**Calculated maximum gap near the Fermi level and change in volume per atom of point defects in crystals that contain silicon**

For this numerical experiment the maximum gap near the Fermi level and change in volume per atom of 15 point defects in crystals that contain silicon were calculated with PBEsol, using VASP, and the results are collected in the following table.

```
crystal     crystal structure                      defect  max. gap near the Fermi level (eV)  change in volume (%)
ZrHfSi2O8               I-4m2                      25% Ga                               5.086                   2.8
SiCO4                  C222_1  Ge-doped, cell of 24 atoms                               5.052                   1.2
Si3N4                  P6_3/m                    16.7% Ga                               4.033                   4.5
Si3GeO8                  Immm  Ga-doped, cell of 36 atoms                               3.620                   2.3
MgZnSi2O6                  R3  Ag-doped, cell of 40 atoms                               3.308                   1.9
SiGeO4                P-42_1m  Ga-doped, cell of 24 atoms                               3.137                   1.0
ZnCdSiGeO6                 R3  Ga-doped, cell of 40 atoms                               2.186                  −0.3
Si5SnC6                    R3  Sb-doped, cell of 48 atoms                               2.185                   0.1
SrSiO3       cubic perovskite  Sb-doped, cell of 40 atoms                               2.078                   6.0
ZrPtSi           half-Heusler   P-doped, cell of 24 atoms                               1.378                   0.0
Hg6Si2O7                 C2/m  Ga-doped, cell of 30 atoms                               1.184                  −0.1
Si4SnC5                   R3m                        5% N                               0.772                  −0.6
Si                    diamond  Ge-doped, cell of 32 atoms                               0.458                   0.3
Si3Ge                    Cmcm   P-doped, cell of 32 atoms                               0.316                  −0.7
Sr2Si                    Pnma                     12.5% P                               0.311                  −1.0
```

The maximum gap near the Fermi level and the change in volume per atom broadly rise together: crystals whose maximum gap near the Fermi level is larger usually also have a larger change in volume per atom. An exception to the trend appears when Ge-doped SiCO4 is compared with Sb-doped SrSiO3. The maximum gap near the Fermi level of Ge-doped SiCO4, 5.052 eV, is larger than that of Sb-doped SrSiO3, 2.078 eV, and still its change in volume per atom is smaller, 1.2 % against 6.0 %.

The same kind of deviation also occurs for Ga-doped ZnCdSiGeO6 relative to Ge-doped Si, where a larger maximum gap near the Fermi level (2.186 eV versus 0.458 eV) is accompanied by a change in volume per atom that is smaller (−0.3 % versus 0.3 %). For the 8 crystals that contain oxygen, the mean maximum gap near the Fermi level is 3.206 eV, and for all other crystals in the table it is 1.350 eV. The maximum gap near the Fermi level spans a range from 0.311 eV for Sr2Si with 12.5% P up to 5.086 eV for ZrHfSi2O8 with 25% Ga.